Density and volume per atom of crystals of space group R3m

We calculated the density and volume per atom of 12 crystals of space group R3m. The method was PBE, and the runs were done in VASP. Keep in mind that the mean atomic mass is not computed. It is fixed by the formula. A word of caution. Some of these crystals exist only on paper. Calculations of this kind cannot tell whether they can be made.

```
crystal       density (g/cm³)  mean atomic mass (u)  volume per atom (Å³)
TaNb2WC4                 11.2                 74.83                 11.05
Hf2TiN2                  11.0                 86.57                 13.11
Ni3Cu3Sn2                 9.1                 75.52                 13.76
SnPbO3                    8.6                 74.78                 14.42
AlNiAg                    7.3                 64.52                 14.61
GaIn4N5                   6.5                 59.90                 15.25
CdPbSe2                   5.7                119.39                 34.86
CuGe3Se3S                 5.6                 68.80                 20.48
GaIn3Sb2As2               5.3                100.94                 31.43
AlGa2InSbAs3              4.9                 78.47                 26.69
Si5Ge2Sn                  3.7                 50.55                 22.96
K2Ba3Sr2Ca                2.4                 88.19                 60.41
```

K2Ba3Sr2Ca has the largest volume per atom here, 60.41 Å³. TaNb2WC4 has the smallest, 11.05 Å³. Now compare the density with the volume per atom. Crystals whose density is higher mostly have a smaller volume per atom. This is a tendency, not a strict rule. Compare CdPbSe2 with Si5Ge2Sn. The density is 5.7 g/cm³ for CdPbSe2 and 3.7 g/cm³ for Si5Ge2Sn. The volume per atom is 34.86 Å³ for CdPbSe2 and 22.96 Å³ for Si5Ge2Sn. So here the trend breaks, since the volume per atom of CdPbSe2 is larger. CdPbSe2 is the denser of the two. This is despite its larger volume per atom. The whole reason is atomic mass: 119.39 u on average for CdPbSe2, 50.55 u for Si5Ge2Sn. Density is mean atomic mass over volume per atom.